# Calculated c-axis phonon-limited resistivity at 300 K, c-axis Drude plasma energy, product of resistivity and mean free path and volume per atom of crystals of space group R-3m

The table lists the calculated c-axis phonon-limited resistivity at 300 K, c-axis Drude plasma energy, product of resistivity and mean free path and volume per atom of 11 crystals of space group R-3m, obtained with PBEsol in the unnamed code.

| crystal | c-axis phonon-limited resistivity at 300 K (μΩ cm) | c-axis Drude plasma energy (eV) | resistivity × mean free path (×10⁻¹⁶ Ω m²) | volume per atom (Å³) |
|---|---|---|---|---|
| HfTiN2 | 18 | 6.8 | 7.13 | 10.40 |
| Mg2Ni3B | 14 | 5.4 | 12.79 | 11.43 |
| ZrNbC2 | 17 | 5.8 | 10.93 | 11.79 |
| ZrHfC2 | 15 | 3.3 | 30.34 | 12.47 |
| RhIr | 5 | 9.6 | 3.60 | 13.77 |
| AlPt | 3 | 8.7 | 10.57 | 14.68 |
| AgPt | 4 | 5.5 | 8.74 | 15.61 |
| Hf2Al3Ni | 26 | 4.1 | 14.16 | 15.89 |
| Hf2C | 32 | 3.7 | 13.67 | 15.93 |
| Zr2C | 37 | 3.1 | 14.99 | 16.79 |
| Sc2GeSe | 26 | 2.6 | 32.38 | 20.06 |

In most cases the product of resistivity and mean free path is smaller where the c-axis Drude plasma energy is higher. The tendency does not hold for ZrNbC2 and AgPt: the c-axis Drude plasma energy of ZrNbC2 is higher (5.8 eV against 5.5 eV), while its product of resistivity and mean free path is larger (10.93 ×10⁻¹⁶ Ω m² against 8.74 ×10⁻¹⁶ Ω m²). Of the crystals listed, Sc2GeSe has the largest product of resistivity and mean free path (32.38 ×10⁻¹⁶ Ω m²) and RhIr the smallest product of resistivity and mean free path (3.60 ×10⁻¹⁶ Ω m²).